**Data on crystals of space group Cmcm: mean nearest-neighbour distances**

The table below gives the mean nearest-neighbour distances of 9 crystals of space group Cmcm, calculated with LDA in CP2K 2026.2. Unlike the other values, the mean atomic mass is fixed by the formula and was not calculated.

| crystal | mean nearest-neighbour distance (Å) | mean atomic mass (u) |
|---|---|---|
| CaSO4 | 1.62 | 23 |
| Ge3SO6 | 1.75 | 35 |
| MgTi2O5 | 1.87 | 25 |
| VCdO3 | 1.84 | 42 |
| TiCu2 | 2.53 | 58 |
| CuBiSCl2 | 2.51 | 75 |
| ScB2P3 | 1.94 | 27 |
| CdAgPO4 | 1.74 | 45 |
| LaTe3 | 3.16 | 130 |

On the whole, a higher mean atomic mass goes with a larger mean nearest-neighbour distance. One departure from the tendency involves CdAgPO4 and MgTi2O5. Although CdAgPO4 has the higher mean atomic mass of the two, at 45 u against 25 u, its mean nearest-neighbour distance of 1.74 Å is smaller than the 1.87 Å of MgTi2O5. The comparison of VCdO3 with ScB2P3 gives a further exception. The mean atomic mass is 42 u for VCdO3 and 27 u for ScB2P3, so VCdO3 has the higher mean atomic mass, yet its mean nearest-neighbour distance of 1.84 Å is smaller than the value of 1.94 Å for ScB2P3. At 3.16 Å, the mean nearest-neighbour distance of LaTe3 is the largest in the table. The mean nearest-neighbour distance of CaSO4, at 1.62 Å, is the smallest.